Crystals that contain carbon: maximum atomic spin moments

Listed here are maximum atomic spin moments for 8 crystals that contain carbon. They were obtained from calculations with CP2K 2026.2 at the PBE level. Structures were taken from a prior relaxation with PBEsol. Mean atomic masses follow from the formula of each crystal and are not results of the calculations.

| crystal | max. spin moment of an atom (μB) | mean atomic mass (u) |
|---|---|---|
| TiSi2SnC2 (Imm2) | 1.1 | 41 |
| TaCrC2 (P4/mmm) | 2.5 | 64 |
| FeNi2C (Cc) | 2.2 | 46 |
| Cd6PtRuC2 (P4/mmm) | 1.0 | 99 |
| FeCO3 (R-3c) | 3.7 | 23 |
| Na3MnAsCO7 (P2_1/m) | 4.8 | 25 |
| MnCO3 (R-3c) | 4.9 | 23 |
| Fe2NiC (Cc) | 2.0 | 46 |

At the upper end of the maximum atomic spin moment range is MnCO3 with 4.9 μB. At the lower end is Cd6PtRuC2 with 1.0 μB. There is a tendency for the maximum atomic spin moment to be smaller in crystals whose mean atomic mass is higher, with some exceptions. A counterexample is TaCrC2 against TiSi2SnC2: its mean atomic mass is higher (64 u against 41 u), but its maximum atomic spin moment of 2.5 μB is larger than the 1.1 μB of TiSi2SnC2. The mean maximum atomic spin moment is 4.5 μB over the 3 crystals that contain oxygen and 1.8 μB over all other entries.

Calculations of this type do not show that all of these crystals can be made. Some have not been made and exist only on paper.